The table lists the bulk modulus, volume per atom and Young's modulus of 12 crystals that contain selenium, calculated with PET-MAD-S 1.6+D3(BJ) in UPET 0.3.1.

<table>
<tr><th>crystal</th><th>bulk modulus (GPa)</th><th>volume per atom (Å³)</th><th>Young's modulus (GPa)</th></tr>
<tr><td>Hg4TeSe3 (P-43m)</td><td>46</td><td>30.630</td><td>32.61</td></tr>
<tr><td>Zn2GeSe2S2 (Fmm2)</td><td>46</td><td>22.358</td><td>66.23</td></tr>
<tr><td>MoSeS (P-3m1)</td><td>45</td><td>19.249</td><td>74.20</td></tr>
<tr><td>Hg4Te3Se (P-43m)</td><td>42</td><td>33.448</td><td>30.38</td></tr>
<tr><td>Sn2Se3S (P3m1)</td><td>37</td><td>25.236</td><td>49.57</td></tr>
<tr><td>ZnIn4CdSe8 (C2)</td><td>34</td><td>27.654</td><td>46.05</td></tr>
<tr><td>MgSbSe3 (R-3)</td><td>34</td><td>25.853</td><td>52.84</td></tr>
<tr><td>GaIn2Se3 (P1)</td><td>31</td><td>27.551</td><td>42.94</td></tr>
<tr><td>Ga4Tl4Se7S (Pm)</td><td>30</td><td>27.027</td><td>42.18</td></tr>
<tr><td>In6Te2SeS3 (Cm)</td><td>29</td><td>29.715</td><td>37.78</td></tr>
<tr><td>Bi2TeSeS (C2/m)</td><td>28</td><td>29.631</td><td>40.58</td></tr>
<tr><td>Rb4B4Se5S7 (P1)</td><td>22</td><td>23.907</td><td>26.50</td></tr>
</table>

A larger volume per atom mostly goes with a lower Young's modulus. The trend does not hold for ZnIn4CdSe8 and Rb4B4Se5S7. Although the volume per atom of ZnIn4CdSe8 is larger (27.654 Å³ versus 23.907 Å³), its Young's modulus, 46.05 GPa, is higher than that of Rb4B4Se5S7, 26.50 GPa. At the extremes of volume per atom lie Hg4Te3Se, with 33.448 Å³, and MoSeS, with 19.249 Å³.